**Results for crystals that contain scandium: elastic constant C12, longitudinal speed of sound and band gap**

Below are the elastic constant C12, longitudinal speed of sound and band gap of 11 crystals that contain scandium. All values come from calculations with PBEsol in the unnamed code.

```
crystal	C12 (GPa)	longitudinal speed of sound (km/s)	band gap (eV)
ScAl3O6 (R3)	171.3	9.73	5.17
YSc4N5 (I4/mmm)	93.6	9.21	0.00
ScAl2InO6 (R3)	167.2	7.89	3.47
ScN (zinc blende)	134.5	7.77	2.36
YSc3Al4In4N12 (P3m1)	135.8	7.72	1.60
Sc3ZnGaCdO8 (R3m)	123.2	6.89	2.67
Sc6AsN5 (P31m)	121.9	6.64	1.74
Ca2ScBiO6 (R-3)	110.3	6.29	2.34
ScSe (NiAs type)	47.3	5.62	0.00
Sc5GeTe4 (I4/m)	41.4	4.60	0.00
Y3Sc2InSb6 (P3m1)	36.5	4.09	0.00
```

Of the crystals in the table, ScAl3O6 has the highest elastic constant C12 (171.3 GPa) and Y3Sc2InSb6 has the lowest elastic constant C12 (36.5 GPa). On the whole, the band gap and the elastic constant C12 rise together: where the band gap is larger, the elastic constant C12 is mostly higher too.

Compare Sc3ZnGaCdO8 with YSc3Al4In4N12: the band gap is larger for Sc3ZnGaCdO8 (2.67 eV) than for YSc3Al4In4N12 (1.60 eV), while the elastic constant C12 of Sc3ZnGaCdO8 (123.2 GPa) is lower than that of YSc3Al4In4N12 (135.8 GPa). This is an exception to the tendency. A mean elastic constant C12 of 158.1 GPa is found for the 3 crystals that contain aluminium, against 88.6 GPa for the remaining ones.